Calculations with PET-OMAD-S in UPET 0.3.1 give the formation energy, elastic constant C12 and elastic constant C11 of the 11 crystals of two elements shown in the table.

\begin{tabular}{lrrrr}
\hline
crystal & structure & formation energy (eV/atom) & C12 (GPa) & C11 (GPa) \\
\hline
Mg2Sb & antifluorite & -0.203 & 44.4 & 27.9 \\
NaN3 & R-3m & -0.198 & 11.4 & 30.9 \\
LiHg & CsCl type & -0.429 & 34.0 & 45.5 \\
MgSe & wurtzite & -1.219 & 47.5 & 66.3 \\
PdSi & zinc blende & -0.014 & 104.8 & 109.2 \\
Si2C & P-3m1 & 1.021 & 7.4 & 161.2 \\
Hf2Cd & I4/mmm & -0.108 & 29.3 & 162.2 \\
NbP & NiAs type & -1.038 & 113.7 & 237.6 \\
Pd2Si & P6\_3/mmc & -0.605 & 258.6 & 242.8 \\
Si3N4 & P6\_3/m & -1.253 & 186.8 & 394.9 \\
HfN & WC type & -1.592 & 139.9 & 447.4 \\
\hline
\end{tabular}

Of all entries, Pd2Si has the highest elastic constant C12 (258.6 GPa) and Si2C the lowest (7.4 GPa). As a rule, though not without exception, a crystal with a higher formation energy has a lower elastic constant C12. Compare PdSi and LiHg: the formation energy is -0.014 eV/atom for PdSi and -0.429 eV/atom for LiHg, so PdSi has the higher formation energy. Its elastic constant C12, however, is higher: 104.8 GPa against 34.0 GPa. Averaged over the 4 crystals that contain silicon, the elastic constant C12 is 139.4 GPa, compared with 60.0 GPa for the remaining crystals.